### Density of states near the Fermi level, maximum atomic spin moment and change in volume per atom for point defects in crystals that contain vanadium

Each row is one of 12 point defects in crystals that contain vanadium. The columns hold density of states near the Fermi level, maximum atomic spin moment and change in volume per atom. The values come from PBE+D3(BJ) calculations run in GPAW 26.7.0.

```json
[
  {"crystal": "VMoSe3S", "crystal structure": "P3m1", "defect": "16.7% P, −1% biaxial strain in the (0001) plane", "DOS within 0.4 eV of the Fermi level (states/eV per atom)": 0.234, "max. spin moment of an atom (μB)": 0.61, "change in volume (%)": -5.2},
  {"crystal": "TaVS4", "crystal structure": "P-6m2", "defect": "Cr-doped, cell of 24 atoms", "DOS within 0.4 eV of the Fermi level (states/eV per atom)": 0.476, "max. spin moment of an atom (μB)": 1.21, "change in volume (%)": -2.1},
  {"crystal": "VWTe2S2", "crystal structure": "P3m1", "defect": "25% Br", "DOS within 0.4 eV of the Fermi level (states/eV per atom)": 0.537, "max. spin moment of an atom (μB)": 0.62, "change in volume (%)": -1.5},
  {"crystal": "VBiSe4", "crystal structure": "P-6m2", "defect": "Sn-doped, cell of 24 atoms", "DOS within 0.4 eV of the Fermi level (states/eV per atom)": 0.594, "max. spin moment of an atom (μB)": 1.00, "change in volume (%)": -0.8},
  {"crystal": "VMoS4", "crystal structure": "P-3m1", "defect": "4.17% P", "DOS within 0.4 eV of the Fermi level (states/eV per atom)": 0.312, "max. spin moment of an atom (μB)": 0.68, "change in volume (%)": -0.6},
  {"crystal": "VSbSe4", "crystal structure": "P-6m2", "defect": "Mo-doped, cell of 24 atoms", "DOS within 0.4 eV of the Fermi level (states/eV per atom)": 0.539, "max. spin moment of an atom (μB)": 0.68, "change in volume (%)": -0.5},
  {"crystal": "VSeS", "crystal structure": "P3m1", "defect": "25% Br", "DOS within 0.4 eV of the Fermi level (states/eV per atom)": 0.426, "max. spin moment of an atom (μB)": 0.77, "change in volume (%)": 0.6},
  {"crystal": "VMoSeS3", "crystal structure": "P3m1", "defect": "Ga-doped, cell of 24 atoms", "DOS within 0.4 eV of the Fermi level (states/eV per atom)": 0.362, "max. spin moment of an atom (μB)": 0.54, "change in volume (%)": 1.8},
  {"crystal": "VSbS4", "crystal structure": "P-6m2", "defect": "Hf-doped, cell of 24 atoms", "DOS within 0.4 eV of the Fermi level (states/eV per atom)": 0.451, "max. spin moment of an atom (μB)": 1.00, "change in volume (%)": 2.9},
  {"crystal": "V2SeS3", "crystal structure": "P3m1", "defect": "Te-doped, cell of 24 atoms", "DOS within 0.4 eV of the Fermi level (states/eV per atom)": 0.493, "max. spin moment of an atom (μB)": 0.77, "change in volume (%)": 3.6},
  {"crystal": "TaVSe4", "crystal structure": "P-6m2", "defect": "25% Sb, −0.8% biaxial strain in the (0001) plane", "DOS within 0.4 eV of the Fermi level (states/eV per atom)": 0.720, "max. spin moment of an atom (μB)": 1.01, "change in volume (%)": 4.2},
  {"crystal": "VS2", "crystal structure": "CdI2 type", "defect": "25% Sb", "DOS within 0.4 eV of the Fermi level (states/eV per atom)": 0.678, "max. spin moment of an atom (μB)": 0.43, "change in volume (%)": 9.7}
]
```

In this table, density of states near the Fermi level and maximum atomic spin moment show no clear relation.